Calculated electron affinity, ionisation energy and minimum direct gap of films that contain oxygen

Below are the electron affinity, ionisation energy and minimum direct gap of 11 films that contain oxygen. They come from PBEsol calculations in CP2K. Before these calculations, all structures had been relaxed with r2SCAN.

| crystal | crystal structure | film | electron affinity (eV) | ionisation energy (eV) | minimum direct gap (eV) |
|---|---|---|---|---|---|
| Li2SiO3(110) | Cmc2_1 | 4.7 Å | 1.75 | 5.609 | 3.9 |
| MgHf2O5(001) | Cmcm | 5.2 Å | 2.20 | 5.482 | 3.6 |
| TiO2(11-20) | P6_222 | 9.5 Å | 4.30 | 7.247 | 2.9 |
| ScNbO4(001) | P2/c | 7.6 Å | 3.87 | 6.609 | 2.7 |
| Hf2N2O(100) | C2/m | 17.7 Å | 2.93 | 4.875 | 2.1 |
| GeSnO4(100) | I-4m2 | 5.9 Å | 5.03 | 6.200 | 1.4 |
| Sr2HfSiO6(110) | Fm-3m | 8.2 Å | 4.04 | 5.313 | 1.3 |
| HfGeO4(010) | Cmmm | 9.9 Å | 5.98 | 6.924 | 0.9 |
| Zn2CdO3(110) | I4/mmm | 6.7 Å | 4.80 | 5.046 | 0.8 |
| In2O3(100) | C2/m | 5.8 Å | 5.69 | 6.426 | 0.7 |
| Ba2SnPbO6(100) | I4/m | 8.9 Å | 5.68 | 5.995 | 0.4 |

- A trend links the two properties. When the electron affinity is larger, the minimum direct gap is usually smaller.
- Compare TiO2(11-20) with Hf2N2O(100). The electron affinity of TiO2(11-20) is larger, at 4.30 eV against 2.93 eV. But its minimum direct gap is larger, at 2.9 eV against 2.1 eV.
- Li2SiO3(110) has the largest minimum direct gap, 3.9 eV. Ba2SnPbO6(100) has the smallest minimum direct gap, 0.4 eV.